**Gap between filled and empty levels, outward shift of the neighbours and maximum shift of a host atom for a set of oxygen vacancies**

This table gives calculated values of gap between filled and empty levels, outward shift of the neighbours and maximum shift of a host atom for 18 oxygen vacancies. The calculations were done with PBEsol in the unnamed plane-wave code.

<table>
<tr><th>crystal</th><th>crystal structure</th><th>defect</th><th>gap between filled and empty levels (eV)</th><th>mean outward shift of neighbours (Å)</th><th>max. shift of a host atom (Å)</th></tr>
<tr><td>Si2GeSnO8</td><td>C2</td><td>O vacancy (site 3 of 4), cell of 23 atoms</td><td>3.7</td><td>-0.14</td><td>0.483</td></tr>
<tr><td>NaHO</td><td>P2_1/m</td><td>O vacancy, cell of 23 atoms</td><td>3.4</td><td>-0.77</td><td>0.767</td></tr>
<tr><td>ZrHfGe2O8</td><td>I-4</td><td>O vacancy (site 2 of 2), cell of 23 atoms</td><td>2.7</td><td>-0.34</td><td>0.346</td></tr>
<tr><td>ScZn3AlO6</td><td>R3m</td><td>O vacancy (site 2 of 6), cell of 32 atoms</td><td>2.4</td><td>-0.21</td><td>0.261</td></tr>
<tr><td>TaAlO4</td><td>P2/c</td><td>O vacancy (next to 1 Al and 2 Ta), cell of 23 atoms</td><td>1.0</td><td>0.02</td><td>0.085</td></tr>
<tr><td>NaCoO2</td><td>R-3m</td><td>O vacancy, cell of 27 atoms</td><td>0.7</td><td>-0.05</td><td>0.059</td></tr>
<tr><td>MnCr2O4</td><td>spinel</td><td>O vacancy (site 1 of 2), cell of 27 atoms</td><td>0.7</td><td>-0.07</td><td>0.188</td></tr>
<tr><td>Zn3GaInO6</td><td>R3m</td><td>O vacancy (site 5 of 6), cell of 32 atoms</td><td>0.6</td><td>-0.11</td><td>0.277</td></tr>
<tr><td>Hf2TiVO8</td><td>Pm</td><td>O vacancy (site 6 of 8), cell of 23 atoms</td><td>0.2</td><td>-0.09</td><td>0.188</td></tr>
<tr><td>Mg4HfTiO8</td><td>C2/m</td><td>O vacancy (next to 1 Hf and 3 Mg), cell of 27 atoms</td><td>0.2</td><td>-0.03</td><td>0.143</td></tr>
<tr><td>ScFeO3</td><td>R32</td><td>O vacancy (next to 2 Fe), cell of 39 atoms</td><td>0.1</td><td>0.15</td><td>0.153</td></tr>
<tr><td>Ti3VO8</td><td>Cm</td><td>O vacancy (site 7 of 8), cell of 35 atoms</td><td>0.1</td><td>0.11</td><td>0.223</td></tr>
<tr><td>Cu2PdO4</td><td>I4_1/a</td><td>O vacancy, cell of 27 atoms</td><td>0.0</td><td>-0.01</td><td>0.323</td></tr>
<tr><td>WO3</td><td>P4/ncc</td><td>O vacancy (next to 1 W), cell of 31 atoms</td><td>0.0</td><td>0.53</td><td>0.526</td></tr>
<tr><td>HfVO4</td><td>P2_1</td><td>O vacancy (site 1 of 4), cell of 23 atoms</td><td>0.0</td><td>0.10</td><td>0.262</td></tr>
<tr><td>Ca2Ti2MnO8</td><td>C2/m</td><td>O vacancy (next to 2 Ti), cell of 25 atoms</td><td>0.0</td><td>0.34</td><td>0.578</td></tr>
<tr><td>ZrTiO4</td><td>P2/c</td><td>O vacancy (next to 1 Ti and 2 Zr), cell of 35 atoms</td><td>0.0</td><td>0.02</td><td>0.133</td></tr>
<tr><td>K2TaNbO6</td><td>Pmm2</td><td>O vacancy (site 5 of 5), cell of 29 atoms</td><td>0.0</td><td>0.29</td><td>0.293</td></tr>
</table>

Broadly speaking, where the outward shift of the neighbours is larger, the gap between filled and empty levels is smaller. Compared with the O vacancy in Hf2TiVO8, the O vacancy in TaAlO4 has the larger outward shift of the neighbours (0.02 Å against -0.09 Å), yet its gap between filled and empty levels of 1.0 eV is larger than the 0.2 eV of the O vacancy in Hf2TiVO8. The outward shift of the neighbours ranges from -0.77 Å for the O vacancy in NaHO up to 0.53 Å for the O vacancy in WO3.